# Density, minimum direct gap and volume per atom across crystals of space group P2_1/m

The table below lists the density, minimum direct gap and volume per atom of 10 crystals of space group P2_1/m. All values were calculated with rev-vdW-DF2 in Quantum ESPRESSO.

```
crystal   density (g/cm³)  minimum direct gap (eV)  volume per atom (Å³)
TlGeF3                5.6                      3.5                19.728
H6C6Br3N              2.5                      3.4                13.803
Pb3SO6                7.5                      2.9                16.665
Pb3SeO6               7.6                      2.3                17.444
HfS2                  6.8                      1.3                19.779
Pb3TeO6               7.6                      1.2                18.393
Ge2SeS                4.8                      1.1                22.169
Mo2Te3Se              7.4                      0.9                24.482
Sn2SeS3               4.8                      0.8                24.020
Ge4TeSe3              5.5                      0.5                24.726
```

Crystals with a larger minimum direct gap tend to have a smaller volume per atom. The tendency does not hold for TlGeF3 and Pb3SO6: TlGeF3 has the larger minimum direct gap, 3.5 eV against 2.9 eV, but a larger volume per atom, 19.728 Å³ against 16.665 Å³. The mean minimum direct gap is 1.1 eV for the 5 crystals that contain selenium. It is 2.5 eV for all other crystals in the table.